# Table of volume per atom and density for a set of crystals that contain gallium

Using SevenNet 0.13.0 with SevenNet-0, we computed the volume per atom and density for a set of 16 crystals that contain gallium, listed in the table that follows. Mean atomic masses are included for reference. They come from the formulas, not from the calculations.

```
crystal          structure  volume per atom (Å³)  density (g/cm³)  mean atomic mass (u)
Al2Ga3P5               R3m                 20.87              3.3                    42
YGa2InO6                R3                 12.02              6.1                    44
AlGaIn2N4             P3m1                 13.55              5.9                    48
Ga3In5O12               P1                 11.58              7.0                    49
Lu4ScAl2GaO12           R3                 11.69              7.5                    53
GaIn3N4                 Pm                 14.94              6.5                    59
GaAlAs2              P-4m2                 23.64              4.3                    62
MnGaFeAs              P2_1                 13.32              8.0                    64
Ga3AlAs4              P3m1                 23.75              4.7                    67
Ga4SbAsP2             Amm2                 23.29              4.8                    67
Li2GaIr              F-43m                 13.46              8.5                    69
AlGaIn2As4              Cm                 26.65              4.9                    78
GaBSb2                P3m1                 22.96              5.9                    81
Nb6GaSn               Pm-3                 18.26              8.5                    93
GaSb           zinc blende                 30.04              5.3                    96
GaInSb2                R3m                 33.27              5.3                   107
```

The volume per atom spans from 11.58 Å³ for Ga3In5O12 up to 33.27 Å³ for GaInSb2. As a rule, though not without exceptions, a crystal with a higher density in this table has a smaller volume per atom. Compare GaSb with Al2Ga3P5: the density is higher for GaSb (5.3 g/cm³ against 3.3 g/cm³), while the volume per atom is larger (30.04 Å³ against 20.87 Å³). GaSb beats Al2Ga3P5 in density because its atoms weigh more on average, 96 u compared with 42 u. That is enough to make up for its larger volume per atom.